## Crystals that contain caesium compared by volume per atom, effective electron mass and minimum direct gap

Calculations with r2SCAN+rVV10 in VASP give the volume per atom, effective electron mass and minimum direct gap shown here. The set holds 11 crystals that contain caesium. The formula fixes the mean atomic mass. It is not an output of the calculations.

```
crystal             structure  volume per atom (Å³)  electron mass (mₑ)  mean atomic mass (u)  minimum direct gap (eV)
Cs2PtI6                 Fm-3m                  40.7               0.345                135.81                     0.60
Cs2PtC2                 P-3m1                  28.6               0.321                 96.98                     1.39
Cs2S3                  Cmc2_1                  33.5               0.647                 72.40                     1.71
Cs2TeCl6                Fm-3m                  31.0               0.595                 67.35                     3.00
CsReO4               I4_1/amd                  20.6               2.253                 63.85                     4.56
CsKAgSbCl6              F-43m                  29.4               0.362                 61.43                     2.64
CsNaTa2O6                Amm2                  13.1               0.506                 61.38                     3.13
Cs2GeCl6                Fm-3m                  29.0               0.592                 61.24                     2.53
CsCdF3       cubic perovskite                  17.8               0.416                 60.46                     5.32
Cs2CaH2Cl2             P4/mmm                  30.8               1.189                 54.12                     4.34
Cs2Al2Sb2O7             P-3m1                  19.1               0.689                 51.95                     3.98
```

Of all the crystals here, CsCdF3 has the largest minimum direct gap. Its value is 5.32 eV. The smallest minimum direct gap is that of Cs2PtI6, 0.60 eV. Crystals with a larger minimum direct gap mostly have a lower mean atomic mass. The trend is not strict. CsReO4 goes against this. Its minimum direct gap is larger than that of Cs2GeCl6, 4.56 eV against 2.53 eV. Yet its mean atomic mass is higher: 63.85 u against 61.24 u.